**Calculated change in volume per atom, distance to the site's neighbours and substitution energy for nitrogen-doped crystals that contain carbon**

The table lists the change in volume per atom, distance to the site's neighbours and substitution energy of 14 nitrogen-doped crystals that contain carbon, calculated with MACE-MPA-0 in MACE 0.3.16.

| crystal | crystal structure | defect | change in volume (%) | mean distance to neighbours (Å) | substitution energy (eV) |
|---|---|---|---|---|---|
| ZrHfC2 | R-3m | N-doped, cell of 28 atoms | -0.67 | 2.35 | -2.1 |
| Ti2C | I4_1/amd | N-doped, cell of 24 atoms | -0.41 | 2.09 | -1.8 |
| Ti2AlC | P6_3/mmc | N-doped, cell of 32 atoms | -0.60 | 2.09 | -1.8 |
| HfSi5C6 | Pm | N-doped, cell of 24 atoms | -0.72 | 1.96 | -1.5 |
| MoSi3C4 | P3m1 | N-doped, cell of 32 atoms | -1.03 | 1.93 | -1.5 |
| La2C3 | I-43d | N-doped, cell of 40 atoms | -0.41 | 1.33 | -1.3 |
| Si4SnC | P3m1 | N-doped, −1.6% biaxial strain in the (0001) plane, cell of 24 atoms | 0.89 | 2.13 | -1.2 |
| TiMoC | P3m1 | N-doped, cell of 27 atoms | -0.27 | 2.11 | -1.0 |
| GeSn2C | Pmn2_1 | N-doped, cell of 32 atoms | 0.08 | 2.29 | -1.0 |
| Si4SnC5 | P3m1 | N-doped, cell of 30 atoms | -0.49 | 1.98 | -0.8 |
| Ta4NbC5 | C2/m | N-doped, cell of 30 atoms | -0.14 | 2.28 | -0.8 |
| Al2Mo3C | P4_132 | N-doped, cell of 24 atoms | -0.21 | 2.15 | -0.6 |
| Si3C | P3m1 | N-doped, cell of 36 atoms | 0.39 | 2.04 | -0.6 |
| LiC6 | P6/mmm | N-doped, cell of 28 atoms | 1.53 | 1.44 | 0.7 |

The change in volume per atom ranges from -1.03 % for N-doped MoSi3C4 to 1.53 % for N-doped LiC6. As a rule, a higher substitution energy goes with a larger change in volume per atom in this table. N-doped Al2Mo3C runs against this: its substitution energy is higher than that of N-doped Si4SnC (-0.6 eV against -1.2 eV), but its change in volume per atom is smaller (-0.21 % against 0.89 %). N-doped HfSi5C6 and N-doped Ti2C also deviate. The substitution energy of N-doped HfSi5C6 is higher (-1.5 eV against -1.8 eV), but its change in volume per atom, -0.72 %, is smaller than the -0.41 % of N-doped Ti2C.

The pure elements serve as the reservoir for exchanged atoms, and every defect is neutral.